### Results for yttrium-doped crystals: change in volume per atom, distance to the site's neighbours and substitution energy

The table below lists the change in volume per atom, distance to the site's neighbours and substitution energy of 9 yttrium-doped crystals, which we calculate with MACE-MPA-0 in MACE 0.3.16.

```
crystal   crystal structure                     defect  change in volume (%)  mean distance to neighbours (Å)  substitution energy (eV)
Sr2ZnN2              I4/mmm  Y-doped, cell of 25 atoms                  -2.5                           2.4542                    -1.362
LaC2                 I4/mmm  Y-doped, cell of 24 atoms                  -2.1                           2.7490                     0.201
LaNdH6                 R-3m  Y-doped, cell of 32 atoms                  -1.3                           2.2906                    -0.032
LaBi2                  Cmce  Y-doped, cell of 24 atoms                  -1.0                           3.4108                     0.540
Li3LaMn2             P6/mmm  Y-doped, cell of 36 atoms                  -0.8                           3.0063                     0.016
CaH2                   Pnma  Y-doped, cell of 24 atoms                  -0.6                           2.2954                     0.110
Li                      bcc  Y-doped, cell of 54 atoms                   1.0                           3.1690                     0.691
LuPO4              I4_1/amd  Y-doped, cell of 36 atoms                   1.0                           2.3452                     0.205
MgZn2O3                  Cm  Y-doped, cell of 36 atoms                   3.2                           2.1677                    -0.693
```

- Y-doped LaBi2 has the largest distance to the site's neighbours in the table, 3.4108 Å, and Y-doped MgZn2O3 has the smallest, 2.1677 Å.
- In most cases, a crystal with a higher substitution energy also has a larger distance to the site's neighbours.
- An exception is Y-doped LuPO4: its substitution energy of 0.205 eV is higher than that of Y-doped Li3LaMn2 (0.016 eV), while its distance to the site's neighbours of 2.3452 Å is smaller than that of Y-doped Li3LaMn2 (3.0063 Å).